### Formation energy and effective hole mass across a set of crystals of space group P1

For 16 crystals of space group P1, the formation energy and effective hole mass were calculated with PBE using VASP 6.6.1, and the results are collected in the following table.

| crystal | formation energy (eV/atom) | hole mass (mₑ) |
|---|---|---|
| YAl6GaO12 | -2.87 | 4.3 |
| ScAlBr5Cl | -1.44 | 0.8 |
| Mg5ZnHg2Se4S4 | -0.95 | 0.4 |
| MgZn3Si4N8 | -0.88 | 1.1 |
| Mg3ZnSi2Ge2N8 | -0.78 | 1.4 |
| Mg2ZnCdTe4 | -0.66 | 0.3 |
| Al4B2P5N | -0.50 | 0.4 |
| ZrZn4SiGeSnN8 | -0.43 | 0.6 |
| Al5In3As4P4 | -0.42 | 0.2 |
| Al5GaIn6As2P10 | -0.38 | 0.2 |
| AlGa3In2As3P3 | -0.35 | 0.1 |
| LiCuAgTeS3I | -0.34 | 0.7 |
| AlGa2In3N6 | -0.32 | 0.3 |
| Al2In2SbAs2P | -0.29 | 0.4 |
| Te7Se2 | 0.00 | 0.2 |
| Si10Ge5Sn | 0.05 | 0.1 |

Among all entries, the highest formation energy is found for Si10Ge5Sn and the lowest formation energy for YAl6GaO12, with values of 0.05 eV/atom and -2.87 eV/atom respectively. The formation energy and the effective hole mass broadly move in opposite directions. Where the formation energy is higher, the effective hole mass is usually smaller. A counterexample is provided by LiCuAgTeS3I, whose formation energy of -0.34 eV/atom is higher than the -0.66 eV/atom of Mg2ZnCdTe4, while its effective hole mass of 0.7 mₑ is larger than that of Mg2ZnCdTe4, which is 0.3 mₑ.